Comparing band gap and volume per atom among crystals that contain oxygen

Using GPAW with LDA, the band gap and volume per atom were calculated for 6 crystals that contain oxygen, and the results are gathered in the table.

| crystal | structure | band gap (eV) | volume per atom (Å³) |
|---|---|---|---|
| HfTiPb2O6 | I4/m | 2.0 | 12.53 |
| CaSnO3 | cubic perovskite | 2.2 | 12.51 |
| ZnAl2O4 | spinel | 4.2 | 9.20 |
| Ba3Sr3SnPbO2 | P-4m2 | 0.0 | 28.36 |
| BaSrCuO3 | Imm2 | 0.0 | 15.08 |
| MoO3 | ReO3 type | 0.0 | 13.15 |

Looking down the table, the crystals with a larger volume per atom mostly show a smaller band gap. The volume per atom spans from 9.20 Å³ for ZnAl2O4 up to 28.36 Å³ for Ba3Sr3SnPbO2.